This table holds calculated lattice parameter c and bulk modulus for 10 crystals of space group P2/m that contain sulfur. The method was PBEsol, and the program was VASP.

| crystal | c (Å) | bulk modulus (GPa) |
|---|---|---|
| NiCuSe2S2 | 5.75 | 97.63 |
| KYSO | 7.57 | 54.13 |
| ScAg2BiS4 | 6.80 | 78.31 |
| ScAg2AsS4 | 6.50 | 86.71 |
| ScInAg2S4 | 7.54 | 50.38 |
| PtSnS4 | 5.95 | 92.94 |
| ScAg2SbS4 | 6.72 | 80.84 |
| FeRuS4 | 5.48 | 175.36 |
| FeSeS | 5.53 | 149.23 |
| Li2HfNiS4 | 6.25 | 56.21 |

Top of the range in bulk modulus: FeRuS4, 175.36 GPa. Bottom: ScInAg2S4, 50.38 GPa. A higher bulk modulus usually goes with a smaller lattice parameter c in this table. Compare ScAg2SbS4 and Li2HfNiS4. ScAg2SbS4 has the higher bulk modulus, 80.84 GPa against 56.21 GPa. Its lattice parameter c, 6.72 Å, is still larger than the 6.25 Å of Li2HfNiS4. ScAg2AsS4 86.71 GPa, ScAg2SbS4 80.84 GPa, ScAg2BiS4 78.31 GPa. Here one element moves down its group, and the bulk modulus falls each time.

Some of these crystals exist only on paper. Whether all of them can be made is not shown by calculations like these.